## Crystals that contain caesium: effective hole mass and band gap

This page collects calculated effective hole mass and band gap for 10 crystals that contain caesium. The calculations were carried out in VASP 6.6.1 at the mBJ level. All structures had been relaxed beforehand, with PBEsol. The mean atomic mass column is obtained from the formula alone, not from the calculations.

| crystal | structure | hole mass (mₑ) | mean atomic mass (u) | band gap (eV) |
|---|---|---|---|---|
| CsRbSn2I6 | P4/mmm | 0.05 | 122 | 0.51 |
| Cs2HgSnTe4 | I-42m | 0.66 | 137 | 1.08 |
| CsAgPb2I6 | P4/mmm | 0.80 | 142 | 2.10 |
| Cs3LiGe4 | Pnma | 0.96 | 87 | 1.43 |
| Cs2PtS2 | Immm | 1.28 | 105 | 1.82 |
| CsCdP3O6 | R3 | 1.41 | 39 | 5.19 |
| CsK3Ag4O4 | Imm2 | 1.73 | 62 | 2.61 |
| Cs3KAg4O4 | Imm2 | 1.79 | 78 | 2.63 |
| CsAgF2 | P4/mmm | 2.55 | 70 | 4.13 |
| Cs2O | R-3m | 2.86 | 94 | 2.89 |

A tendency can be seen for the effective hole mass to be larger in crystals whose band gap is larger. This does not hold for every pair. CsCdP3O6 has a larger band gap than Cs3KAg4O4 (5.19 eV against 2.63 eV), but a smaller effective hole mass (1.41 mₑ against 1.79 mₑ).